We calculated the formation energy and lattice parameter a of 9 crystals of space group P4/mbm that contain silicon. The method was PET-OMat-S, and the program was UPET.

| crystal | formation energy (eV/atom) | a (Å) |
|---|---|---|
| Ti2IrSi2 | -0.91 | 6.140 |
| Zr3Si2 | -0.89 | 7.098 |
| Zr2TaSi2 | -0.84 | 6.867 |
| Hf3Si2 | -0.80 | 7.007 |
| Ti2RuSi2 | -0.80 | 6.172 |
| Hf2TaSi2 | -0.80 | 6.822 |
| Zr2WSi2 | -0.74 | 6.732 |
| TiTa2Si2 | -0.67 | 6.680 |
| La3Si2 | -0.63 | 7.922 |

Of all crystals listed, La3Si2 has the largest lattice parameter a (7.922 Å). Ti2IrSi2 has the smallest lattice parameter a (6.140 Å). Knowing the lattice parameter a of a crystal in this table does not help predict its formation energy. The mean lattice parameter a is 6.331 Å for the 3 crystals that contain titanium. It is 7.075 Å for all other crystals listed.